The density and formation energy of crystals of space group R3m that contain selenium

This table gives calculated density and formation energy for 14 crystals of space group R3m that contain selenium. The method is SevenNet-l3i5+D3(BJ), and the program is SevenNet. Unlike the other columns, the mean atomic mass comes from the chemical formula, not from the calculations.

```
crystal       mean atomic mass (u)  density (g/cm³)  formation energy (eV/atom)
Mg2SeS                       39.91            2.761                      −1.354
MgCdSeS                      61.94            4.028                      −0.963
WSeS                         98.29            8.983                      −0.767
KNbSe3                       73.78            4.508                      −0.766
ZnCdSeS                      72.21            5.032                      −0.642
Zn3Cd2Se5                    81.58            5.411                      −0.597
GaSe                         74.35            5.031                      −0.563
Zn2Cd2TeSe2S                 84.15            5.344                      −0.549
ZnSnSe2                      85.51            5.298                      −0.380
BiSbSe3                     113.53            6.980                      −0.342
ZnHgTeSe                    118.14            6.834                      −0.314
BiSb3Se6                    104.81            6.581                      −0.313
GaSbTeSe2                    95.41            6.376                      −0.282
As2Te2Se                     96.80            6.506                      −0.053
```

Crystals with a higher formation energy mostly have a higher mean atomic mass as well. The tendency does not hold for GaSe and WSeS. The formation energy of GaSe is higher (−0.563 eV/atom against −0.767 eV/atom), but its mean atomic mass is lower (74.35 u against 98.29 u). Averaged over the 5 crystals that contain sulfur, the formation energy is −0.855 eV/atom. For the remaining crystals it is −0.401 eV/atom. Of all entries, As2Te2Se shows the highest formation energy and Mg2SeS the lowest formation energy.